For 9 single layers that contain tellurium, the table gives the minimum direct gap and mean nearest-neighbour distance as we calculate them with PBEsol, using the unnamed plane-wave code.

| crystal | minimum direct gap (eV) | mean nearest-neighbour distance (Å) |
|---|---|---|
| Ga4TeSe2S | 1.4 | 2.437 |
| ScBiTeSe2 | 0.7 | 2.820 |
| InBiTe3 | 1.0 | 2.986 |
| Sc2SbAsTe3Se3 | 1.1 | 2.707 |
| Al4TeSe2S | 1.4 | 2.429 |
| ScInTe3 | 1.1 | 2.865 |
| Y3SbTe6 | 1.1 | 2.953 |
| Sc3AsTe5Se | 0.3 | 2.750 |
| In4TeSe2S | 1.3 | 2.623 |

We see minimum direct gap and mean nearest-neighbour distance move in opposite directions in most rows: a crystal with a larger minimum direct gap usually has a smaller mean nearest-neighbour distance. Y3SbTe6 and Sc3AsTe5Se go against this tendency. The minimum direct gap of Y3SbTe6 is larger (1.1 eV against 0.3 eV), yet its mean nearest-neighbour distance is larger (2.953 Å against 2.750 Å). Among the crystals that contain sulfur, 3 in all, the mean minimum direct gap is 1.4 eV. For the rest it is 0.9 eV.